Crystals that contain titanium: calculated elastic constant C12 and minimum optical phonon frequency

Here we give the elastic constant C12 and minimum optical phonon frequency for 7 crystals that contain titanium. These are calculated values, obtained with PBEsol in the unnamed code. Unlike the other columns, the mean atomic mass comes from the formula alone, not from the calculations.

| crystal | C12 (GPa) | min. optical phonon at Γ (cm⁻¹) | mean atomic mass (u) |
|---|---|---|---|
| Ti5Al4Cu (P4/mmm) | 72.3 | 82.3 | 41.08 |
| Ti3Cu2Mo (P4/mmm) | 135.0 | 98.1 | 61.11 |
| TiAl5Co (P4/mmm) | 50.5 | 194.2 | 34.53 |
| Ti3Nb3Bi2 (R32) | 133.6 | 69.5 | 105.03 |
| Ti2CoNi2Si4 (P3m1) | 112.9 | 105.5 | 42.71 |
| TiCo2Si2 (I4/mmm) | 143.0 | 175.6 | 44.38 |
| TiAlW (P-6m2) | 117.5 | -99.5 | 86.23 |

Where the mean atomic mass is higher, the elastic constant C12 is usually higher too. Compare Ti3Nb3Bi2 and TiCo2Si2. The mean atomic mass of Ti3Nb3Bi2 (105.03 u) is higher than that of TiCo2Si2 (44.38 u), but the elastic constant C12 of Ti3Nb3Bi2 (133.6 GPa) is lower than that of TiCo2Si2 (143.0 GPa). For the other crystals the mean elastic constant C12 is 131.1 GPa, whereas the 3 crystals that contain aluminium average 80.1 GPa. The elastic constant C12 ranges from 50.5 GPa for TiAl5Co to 143.0 GPa for TiCo2Si2. Some frequencies in the table are listed as negative. By convention, these are imaginary frequencies, and they show that the structure, as given, is not stable.